The longitudinal speeds of sound of 8 crystals that contain palladium in this table come from optB88-vdW calculations in CP2K 2026.2. Unlike the other columns, mean atomic mass needs no calculation beyond the formula.

```
crystal     structure  mean atomic mass (u)  longitudinal speed of sound (km/s)
PdP2             Pa-3                    56                                 6.6
TiPdGe   half-Heusler                    76                                 5.2
ScPd3      Cu3Au type                    91                                 5.0
PdGe             Pnma                    90                                 4.4
HfPdSn   half-Heusler                   135                                 4.3
Hf2Pd          I4/mmm                   154                                 4.0
LuPd2Sn       Heusler                   127                                 3.8
PdTe      zinc blende                   117                                 3.1
```

The mean atomic mass and the longitudinal speed of sound tend to move in opposite directions: a higher mean atomic mass mostly comes with a lower longitudinal speed of sound. An exception: HfPdSn has a higher mean atomic mass than PdTe (135 u against 117 u), while its longitudinal speed of sound is higher (4.3 km/s against 3.1 km/s). PdP2 has the highest longitudinal speed of sound in the table, 6.6 km/s, and PdTe the lowest, 3.1 km/s.